Values of volume per atom, Poisson's ratio, longitudinal speed of sound and density are given for 11 crystals that contain caesium. All were calculated with MACE-MPA-0+D3(BJ) in MACE 0.3.16.

```
crystal                volume per atom (Å³)  Poisson's ratio  longitudinal speed of sound (km/s)  density (g/cm³)
Cs2BiSbO4 (C2)                        23.65           0.2845                                2.65              5.8
Cs2BiSbO4 (P1)                        23.79           0.2837                                2.64              5.8
CsRbMnHgF6 (P4_2/mmc)                 17.83           0.3187                                4.21              5.5
Cs2PtI6 (Fm-3m)                       41.67           0.2835                                1.89              5.4
Cs2PbSe3 (C2/m)                       39.95           0.3310                                2.12              4.9
Cs2Pb2Br5Cl (I4/mmm)                  41.03           0.3221                                2.74              4.5
Cs2Pb2Br3Cl3 (Fmmm)                   39.27           0.3125                                2.85              4.3
CsRbAs2O4 (Pmc2_1)                    21.20           0.3155                                2.68              4.2
CsRbO2 (Pmmm)                         24.78           0.3779                                2.79              4.2
CsRb3As4O8 (Pm)                       20.38           0.3097                                2.89              4.2
CsRbMnF6 (F-43m)                      19.00           0.2825                                3.48              3.8
```

The data give no consistent trend of volume per atom with Poisson's ratio. CsRbMnF6 has the lowest Poisson's ratio in the table, at 0.2825. The highest Poisson's ratio, 0.3779, is found for CsRbO2.